# Computed lattice parameter a and density across crystals of space group Pc

Runs with HSE06 in VASP 6.6.1 give the lattice parameter a and density of 11 crystals of space group Pc shown below. The calculations do not produce the mean atomic mass. The formula determines it.

| crystal | a (Å) | density (g/cm³) | mean atomic mass (u) |
|---|---|---|---|
| MgAs3P | 5.3234 | 4.158 | 56.01 |
| CdCu2SnSe2S2 | 6.8976 | 5.213 | 72.53 |
| ZnSiSbAs | 7.0428 | 4.929 | 72.54 |
| SnSeS | 6.6571 | 4.012 | 76.58 |
| Li2AlGaTe4 | 7.4337 | 4.306 | 77.62 |
| Na2AlGaTe4 | 7.3763 | 3.974 | 81.64 |
| Ga2Cu2Te3S | 7.1853 | 5.622 | 85.17 |
| AlGaCu2Te4 | 7.3796 | 5.514 | 91.77 |
| AlGaAg2Te4 | 7.5524 | 5.539 | 102.86 |
| InAgTeSe | 7.6394 | 5.717 | 107.32 |
| SnPbTeSe | 8.3630 | 6.841 | 133.12 |

Across the table, mean atomic masses and lattice parameters a mostly rise together. Exceptions exist, among them Ga2Cu2Te3S and Li2AlGaTe4. The mean atomic mass of Ga2Cu2Te3S is higher (85.17 u versus 77.62 u), while its lattice parameter a is smaller (7.1853 Å versus 7.4337 Å).

Of the crystals listed, 7 contain tellurium. Their mean lattice parameter a is 7.5614 Å, that of the others 6.4802 Å. Of all entries, SnPbTeSe has the largest lattice parameter a, 8.3630 Å, and MgAs3P the smallest, 5.3234 Å.